Calculated shear modulus and maximum zone-centre phonon frequency without LO shift of crystals of two elements

This entry collects shear modulus and maximum zone-centre phonon frequency without LO shift for 10 crystals of two elements. The values come from r2SCAN+D3(BJ) calculations carried out in VASP. Unlike the other columns, the mean atomic mass is fixed by the formula and was not calculated.

| crystal | shear modulus (GPa) | mean atomic mass (u) | max. phonon at Γ, no LO shift (cm⁻¹) |
|---|---|---|---|
| HgBr (I4/mmm) | 7 | 140.2 | 209.9 |
| YI (P-3m1) | 8 | 107.9 | 202.3 |
| PI3 (P6_3) | 6 | 102.9 | 303.6 |
| InAs (zinc blende) | 29 | 94.9 | 214.1 |
| Bi2O3 (Fd-3m) | 22 | 93.2 | 631.4 |
| MgI2 (CdI2 type) | 11 | 92.7 | 264.7 |
| AlSb (zinc blende) | 33 | 74.4 | 320.2 |
| SiSe2 (CdI2 type) | 28 | 62.0 | 473.6 |
| SiS2 (Ibam) | 8 | 30.7 | 625.8 |
| P2O3 (Fd-3m) | 6 | 22.0 | 903.4 |

Among the 3 crystals that contain iodine, the shear modulus averages 8 GPa. Among the remaining crystals it averages 19 GPa. No clear trend links the mean atomic mass to the shear modulus among these crystals.